**Volume per atom and minimum optical phonon frequency across crystals that contain phosphorus, calculated values**

This memo covers 10 crystals that contain phosphorus. For each one the table gives the volume per atom and minimum optical phonon frequency, calculated with MACE-MPA-0 in MACE.

```
crystal      structure  volume per atom (Å³)  min. optical phonon at Γ (cm⁻¹)
YGaIn2P4          Pmm2                  20.8                           -110.3
Al3AsP2           Imm2                  21.5                            115.8
NiSn3P4          I-42m                  22.9                             64.2
HfP2            P6/mmm                  16.7                             84.0
CrFeP2           P-3m1                  11.9                            185.4
SrCaPI            Pmm2                  43.1                             50.5
CoIrAsP           Pmm2                  14.6                           -120.6
Ta2Au2P3Cl3       Amm2                  19.6                             25.5
InB4Sb4P           I-4                  19.3                             65.4
Sc2AlGaP4         P3m1                  23.6                             18.1
```

Of all entries, SrCaPI shows the largest volume per atom (43.1 Å³), while CrFeP2 shows the smallest volume per atom (11.9 Å³). Within this table, the minimum optical phonon frequency does not follow the volume per atom in either direction.

A negative value in this phonon table stands for an imaginary frequency. Where one appears, I take it to mean that the structure is not stable as given.